Calculated lattice parameter a, lattice parameter b, band gap and formation energy of crystals of space group Pnc2

The following table collects lattice parameter a, lattice parameter b, band gap and formation energy for 9 crystals of space group Pnc2. These are calculated values, obtained with r2SCAN using VASP.

| crystal | a (Å) | b (Å) | band gap (eV) | formation energy (eV/atom) |
|---|---|---|---|---|
| TiSnO4 | 5.06 | 4.657 | 3.48 | −2.610 |
| CdWSe4 | 6.93 | 5.556 | 0.00 | −0.246 |
| TaNbAl2O8 | 4.76 | 4.477 | 3.43 | −3.195 |
| SiGeO4 | 4.64 | 4.196 | 4.20 | −2.323 |
| VWO4 | 5.05 | 4.562 | 0.00 | −2.404 |
| VSnO4 | 4.98 | 4.617 | 0.24 | −2.220 |
| TiVO4 | 4.85 | 4.502 | 0.00 | −2.984 |
| ZnWSe4 | 6.52 | 5.484 | 0.00 | −0.251 |
| GeSnO4 | 5.01 | 4.558 | 2.10 | −1.818 |

Among the crystals in the table, CdWSe4 has the largest lattice parameter b (5.556 Å), and SiGeO4 has the smallest lattice parameter b (4.196 Å). Crystals with a larger lattice parameter b tend to have a larger lattice parameter a as well. An exception is VSnO4. Its lattice parameter b (4.617 Å) is larger than that of VWO4 (4.562 Å), while its lattice parameter a (4.98 Å) is smaller than that of VWO4 (5.05 Å). The 3 crystals that contain tungsten have a mean lattice parameter b of 5.201 Å, while the others average 4.501 Å.